Band gaps for crystals of space group Pmm2: calculated values

For 10 crystals of space group Pmm2, we calculated band gaps with RPBE as implemented in GPAW, and the results are collected below. The structures used here had already been relaxed with PBE. The mean atomic mass simply comes from the formula and is not an output of the calculations.

| crystal | band gap (eV) | mean atomic mass (u) |
|---|---|---|
| AlGa2InSb4 | 0.0 | 96 |
| In3Ag4Sn | 0.0 | 112 |
| AlBiAsP | 0.0 | 85 |
| Ni3Si2Ge | 0.0 | 51 |
| Ge8Te3Se3S2 | 0.3 | 79 |
| Ti2SnPb3O9 | 1.9 | 65 |
| KTi2BiO6 | 2.7 | 44 |
| KHf2BiO6 | 3.3 | 70 |
| KZr2BiO6 | 3.4 | 53 |
| NaLaZr2O6 | 3.5 | 44 |

For most of these crystals, a larger band gap goes along with a lower mean atomic mass. The tendency does not hold for KHf2BiO6 and Ni3Si2Ge. The band gap is 3.3 eV for KHf2BiO6 and 0.0 eV for Ni3Si2Ge, while the mean atomic mass is 70 u and 51 u respectively, so the mean atomic mass of KHf2BiO6 is higher.